**Calculated minimum optical phonon frequency and maximum zone-centre phonon frequency without LO shift of crystals that contain gallium**

Listed in the table are the minimum optical phonon frequency and maximum zone-centre phonon frequency without LO shift of 12 crystals that contain gallium, computed with MACE-MPA-0 using the MACE 0.3.16 code. Do not mistake the mean atomic mass for a computed property, because it comes straight from the formula of each crystal.

| crystal | structure | min. optical phonon at Γ (cm⁻¹) | max. phonon at Γ, no LO shift (cm⁻¹) | mean atomic mass (u) |
|---|---|---|---|---|
| GaAgSeO | R3m | -123.58 | 324.6 | 68.1 |
| Ga2GeTe4 | I-4m2 | -61.35 | 154.2 | 103.2 |
| La2AlGaS6 | C2/m | -34.68 | 334.2 | 56.7 |
| GaCo2Pt2Ge | P-6m2 | 29.16 | 214.5 | 108.4 |
| LiGa2Cd | P2/m | 39.26 | 296.0 | 64.7 |
| GaInSbN | P3m1 | 60.26 | 457.4 | 80.1 |
| AlGaCu2O4 | P-3m1 | 62.43 | 723.6 | 36.0 |
| AlGaIn2P4 | Pmm2 | 71.68 | 393.6 | 56.3 |
| GaCo6PdN2 | P4/mmm | 74.63 | 497.8 | 55.8 |
| AlGaCu2O4 | P2/m | 96.12 | 670.2 | 36.0 |
| ScGa5N6 | R3 | 134.27 | 636.1 | 39.8 |
| ScAl2GaN4 | Cm | 147.99 | 683.5 | 28.1 |

If you sort the table by mean atomic mass, you will find that a higher mean atomic mass generally means a lower maximum zone-centre phonon frequency without LO shift. Not every pair follows this pattern. Compare GaInSbN and La2AlGaS6: GaInSbN has the higher mean atomic mass, 80.1 u to 56.7 u, and still its maximum zone-centre phonon frequency without LO shift, 457.4 cm⁻¹, is higher than the 334.2 cm⁻¹ of La2AlGaS6. Averaged over the 5 crystals that contain aluminium, the maximum zone-centre phonon frequency without LO shift is 561.0 cm⁻¹. For the remaining crystals the average is 368.7 cm⁻¹. Of all the crystals in the table, AlGaCu2O4 (P-3m1) has the highest maximum zone-centre phonon frequency without LO shift, at 723.6 cm⁻¹, and Ga2GeTe4 the lowest maximum zone-centre phonon frequency without LO shift, at 154.2 cm⁻¹.

In the table of phonon frequencies, a negative entry is how an imaginary frequency is usually written. An imaginary frequency means that the structure is not stable in this form. These results do not show that every crystal listed can be made. Some of them have so far existed only on paper.